For 13 crystals that contain tin, the mean nearest-neighbour distance and density were calculated at the MACE-MPA-0 level in MACE. The results are tabulated below.

| crystal | structure | mean nearest-neighbour distance (Å) | density (g/cm³) |
|---|---|---|---|
| Hf4AlNi4Sn | P4/m | 2.61 | 11.018 |
| Mn3Cu2AuSn2 | Pm | 2.70 | 9.490 |
| SnC | rock salt | 2.38 | 8.088 |
| La2HgSnO6 | P4/mmm | 2.21 | 7.708 |
| InSn | P3m1 | 3.37 | 7.027 |
| Sn5Te4Se | I4/mmm | 3.12 | 6.191 |
| Si2GeSnO8 | Imm2 | 1.82 | 5.416 |
| CoNiSnS4 | Cm | 2.26 | 4.645 |
| Ca2ZrSnO6 | Fm-3m | 2.22 | 4.602 |
| ZnSi2SnO7 | C2 | 1.71 | 4.535 |
| Si3SnC4 | Amm2 | 1.93 | 4.389 |
| Ca3Ti2SnO9 | P4/mmm | 2.11 | 4.295 |
| Si5SnC6 | P3m1 | 1.91 | 4.013 |

A higher density mostly went together with a larger mean nearest-neighbour distance. The trend did not hold for Hf4AlNi4Sn compared with InSn. Although Hf4AlNi4Sn had the higher density (11.018 g/cm³ versus 7.027 g/cm³), its mean nearest-neighbour distance (2.61 Å) was smaller than that of InSn (3.37 Å). The tendency also failed for SnC compared with Sn5Te4Se. The density was higher for SnC, at 8.088 g/cm³ against 6.191 g/cm³ for Sn5Te4Se, and yet the mean nearest-neighbour distance of SnC, at 2.38 Å, was smaller than the 3.12 Å of Sn5Te4Se. Averaged over the 4 crystals that contain silicon, the density was 4.588 g/cm³. For the rest it was 7.007 g/cm³.